### Films with (101) faces, with calculated mean nearest-neighbour distance and density of states near the Fermi level

For 9 films with (101) faces, the mean nearest-neighbour distance and density of states near the Fermi level were calculated with r2SCAN, using the unnamed plane-wave code. The results are given in the following table.

| crystal | crystal structure | film | mean nearest-neighbour distance (Å) | DOS within 0.2 eV of the Fermi level (states/eV per atom) |
|---|---|---|---|---|
| Nb2Ni(101) | I4/mcm | 11.4 Å | 2.5276 | 1.08 |
| Ba2LuCu3O6(101) | P4/mmm | 7.2 Å | 2.0132 | 0.40 |
| WGe2(101) | I4/mmm | 12.3 Å | 2.6443 | 0.38 |
| Ti5AlSb2(101) | I4/mcm | 6.9 Å | 2.7205 | 1.15 |
| V5S4(101) | I4/m | 11.8 Å | 2.3166 | 0.63 |
| Ta10Si3Pb2(101) | – | 10 Å, Pb at the surface | 2.6032 | 0.64 |
| Ta2Nb6Ru(101) | – | 9 Å, Ta at the surface | 2.6560 | 0.95 |
| TiAu4(101) | I4/m | 10.1 Å | 2.7364 | 0.58 |
| Ni4Mo(101) | I4/m | 11.9 Å | 2.4442 | 0.96 |

A plot of the mean nearest-neighbour distance against the density of states near the Fermi level for these crystals would show no clear trend. Among these crystals the mean nearest-neighbour distance is largest for TiAu4(101) (2.7364 Å) and smallest for Ba2LuCu3O6(101) (2.0132 Å).